**Calculated formation energy, density and band gap of crystals of 5 elements**

This table holds calculated formation energy, density and band gap of 8 crystals of 5 elements. Method: PBEsol, program: unnamed code.

```
crystal        structure  formation energy (eV/atom)  density (g/cm³)  band gap (eV)
YTlAgAuO4          P-6m2                      -1.369            8.483          0.000
AlGa2BAs2N2           Pc                      -0.243            5.086          0.000
Al6Ag2As3PTe4       Fmm2                      -0.349            4.595          0.692
Ac4AsPH4Br2         C2/m                      -1.284            7.511          1.263
BaSrHfPbO6      P4_2/mmc                      -2.557            7.991          1.774
Zr2Ti2NbWN6         P3m1                      -1.465            8.496          0.000
Ni2PdRuSi2Ge2         Pm                      -0.484            8.076          0.000
Mg2MnNi4RhC2      I4/mmm                      -0.163            6.904          0.000
```

- Where the formation energy is higher, the density is usually lower.
- YTlAgAuO4 does not fit this trend. Its formation energy is higher than that of BaSrHfPbO6 (-1.369 eV/atom against -2.557 eV/atom), yet its density is higher (8.483 g/cm³ against 7.991 g/cm³).
- Among the 3 crystals that contain arsenic, the mean density is 5.731 g/cm³. Among the others it is 7.990 g/cm³.
- The highest density belongs to Zr2Ti2NbWN6 (8.496 g/cm³), the lowest to Al6Ag2As3PTe4 (4.595 g/cm³).